We calculated the minimum direct gaps of 10 crystals that contain aluminium with PBEsol, using SIESTA 5.4.2, and collect the values below. The crystal structures had been relaxed with r2SCAN before these calculations. The mean atomic mass column is computed from the chemical formula alone.

```
crystal,minimum direct gap (eV),mean atomic mass (u)
Sc3AlN4 (P2/m),0.16,27
Al2SbP (P3m1),0.32,52
Al2PN (Pmc2_1),0.67,25
Sc2AlInN4 (Cm),1.51,36
Al2Ga3InN6 (P-4m2),1.57,38
Ga3AlN4 (R3m),2.25,37
LaSc2AlO6 (Pmn2_1),3.54,35
LaYAl2O6 (P-3m1),3.63,38
Lu2YAlO6 (R-3),3.94,56
Al3B5N8 (P3m1),5.19,15
```

The minimum direct gap is largest for Al3B5N8 at 5.19 eV and smallest for Sc3AlN4 at 0.16 eV. We find no clear link between the mean atomic mass and the minimum direct gap for this set of crystals. The 3 crystals that contain oxygen have a mean minimum direct gap of 3.70 eV, the others one of 1.67 eV.